**Band gaps for a set of crystals of space group I4/m that contain oxygen**

The table lists the band gaps of 9 crystals of space group I4/m that contain oxygen, calculated with LDA in FLEUR. A separate method, PBEsol, was used to relax the structures first. The mean atomic mass needs no calculation of the crystal. The formula gives it.

| crystal | band gap (eV) | mean atomic mass (u) |
|---|---|---|
| ZrSnPb2O6 | 2.25 | 72.03 |
| Ba2ZrPbO6 | 2.15 | 66.91 |
| TiRuPb2O6 | 0.00 | 65.93 |
| Sr2HfSnO6 | 4.10 | 56.84 |
| Sr2HfRuO6 | 0.00 | 55.08 |
| Sr2TaGaO6 | 4.08 | 52.19 |
| Sr2ZrSnO6 | 4.04 | 48.12 |
| Sr2ZrRuO6 | 0.00 | 46.35 |
| Sr2TiSnO6 | 3.02 | 43.78 |

The band gap grows at every step along Sr2TiSnO6 3.02 eV, Sr2ZrSnO6 4.04 eV, Sr2HfSnO6 4.10 eV, where one element moves down its group. No clear link between band gap and mean atomic mass appears in these data. The 3 crystals that contain ruthenium have a mean band gap of 0.00 eV, the others one of 3.27 eV.

With LDA, band gaps usually come out smaller than measured.